Each row is one of 7 crystals of space group P3m1, and the columns give its degree of spin polarisation near the Fermi level and density of states near the Fermi level as calculated with LDA using Quantum ESPRESSO. Before these calculations, the structures had been relaxed with a different method, PBE+D3(BJ).

| crystal | degree of spin polarisation (%) | DOS within 0.2 eV of the Fermi level (states/eV per atom) |
|---|---|---|
| VSn2Se3S3 | 58.61 | 0.271 |
| VSnSeS3 | 69.65 | 0.420 |
| VPtSe3S | 45.65 | 0.439 |
| VPtSe2S2 | 68.77 | 0.460 |
| VSbS4 | 35.27 | 0.526 |
| YMoSe3 | 0.46 | 0.873 |
| V2Te3Se | 12.49 | 0.908 |

Start with the extremes: the density of states near the Fermi level is highest for V2Te3Se, at 0.908 states/eV per atom, and lowest for VSn2Se3S3, at 0.271 states/eV per atom. Compare the density of states near the Fermi level and degree of spin polarisation near the Fermi level columns: a higher density of states near the Fermi level tends to go with a lower degree of spin polarisation near the Fermi level. VSn2Se3S3 and VSnSeS3 break the rule: VSnSeS3 has a higher density of states near the Fermi level (0.420 states/eV per atom against 0.271 states/eV per atom) and still a higher degree of spin polarisation near the Fermi level (69.65 % against 58.61 %).